Lattice parameter a, maximum zone-centre phonon frequency without LO shift, elastic constant C11 and elastic constant C12 of crystals of space group P4/nmm

Using EAM in LAMMPS, we obtained the lattice parameter a, maximum zone-centre phonon frequency without LO shift, elastic constant C11 and elastic constant C12 of 7 crystals of space group P4/nmm. The table shows them.

| crystal | a (Å) | max. phonon at Γ, no LO shift (cm⁻¹) | C11 (GPa) | C12 (GPa) |
|---|---|---|---|---|
| CoCu | 2.5263 | 300 | 242.5 | 56.0 |
| CoNiPt | 2.6221 | 283 | 292.0 | 138.5 |
| NiPd | 2.6698 | 265 | 241.5 | 96.8 |
| TiCuW | 3.1355 | 260 | 225.0 | 111.8 |
| CoAg | 2.7700 | 257 | 209.4 | 82.2 |
| TiTaCu | 3.2026 | 243 | 119.6 | 93.8 |
| Cu2Ag3 | 2.8767 | 225 | 147.5 | 79.7 |

Crystals with a higher maximum zone-centre phonon frequency without LO shift tend to have a higher elastic constant C11. CoCu and CoNiPt go against this trend. The maximum zone-centre phonon frequency without LO shift of CoCu is higher (300 cm⁻¹ against 283 cm⁻¹). Yet its elastic constant C11 is lower: 242.5 GPa against 292.0 GPa. The highest maximum zone-centre phonon frequency without LO shift in the table belongs to CoCu (300 cm⁻¹). The lowest maximum zone-centre phonon frequency without LO shift belongs to Cu2Ag3 (225 cm⁻¹).